**Computed band gaps for crystals that contain indium**

Below are 9 crystals that contain indium with their band gaps, calculated with LDA using Quantum ESPRESSO. Before the calculations, each structure was relaxed with PBEsol. Unlike the other columns, the mean atomic mass needs no calculation. The formula gives it.

```
crystal	structure	band gap (eV)	mean atomic mass (u)
ScInO3	R3c	2.79	42
BaAlInO4	R3m	1.63	49
GaInS2	Pmn2_1	1.20	62
InI	Cmcm	0.92	121
TaInN2	P3m1	0.23	81
InSe	Pnnm	0.19	97
AlGaIn2Sb3As	Amm2	0.00	96
YSc2InAs4	I4/mmm	0.00	74
In3AuSb2Te2	P-4m2	0.00	130
```

Ordering the crystals by rising mean atomic mass puts them roughly in order of falling band gap. Compare InI and YSc2InAs4. The mean atomic mass is 121 u for InI and 74 u for YSc2InAs4, so InI has the higher mean atomic mass. Still, its band gap of 0.92 eV is larger than the 0.00 eV of YSc2InAs4.